Crystals of space group P-6m2: Young's modulus, volume per atom and Poisson's ratio

We calculated the Young's modulus, volume per atom and Poisson's ratio for 8 crystals of space group P-6m2 using PBEsol in VASP 6.6.1, and the results are gathered in the table. The mean atomic mass is not a calculated result. It follows directly from the chemical formula.

\begin{tabular}{lrrrr}
\hline
crystal & Young's modulus (GPa) & volume per atom (Å³) & Poisson's ratio & mean atomic mass (u) \\
\hline
Ti4AlSiN2 & 295.9 & 12.46 & 0.22 & 34.32 \\
Al2InCuO4 & 218.3 & 10.85 & 0.28 & 37.04 \\
W2SiGe & 297.3 & 15.15 & 0.28 & 117.10 \\
Os7Re & 695.3 & 13.97 & 0.24 & 189.73 \\
Ca2PBr & 31.3 & 30.72 & 0.36 & 47.76 \\
Ni3Ge2 & 170.2 & 12.66 & 0.34 & 64.27 \\
GaAg2Au & 90.1 & 16.56 & 0.38 & 120.61 \\
Pt3Ru3W2 & 411.1 & 14.38 & 0.30 & 157.02 \\
\hline
\end{tabular}

The Young's modulus mostly runs against the Poisson's ratio. Crystals whose Poisson's ratio is higher generally show a lower Young's modulus. Compare Pt3Ru3W2 with Ti4AlSiN2. The Poisson's ratio is 0.30 for Pt3Ru3W2 and 0.22 for Ti4AlSiN2, so Pt3Ru3W2 has the higher Poisson's ratio. Even so, its Young's modulus is higher: 411.1 GPa against 295.9 GPa.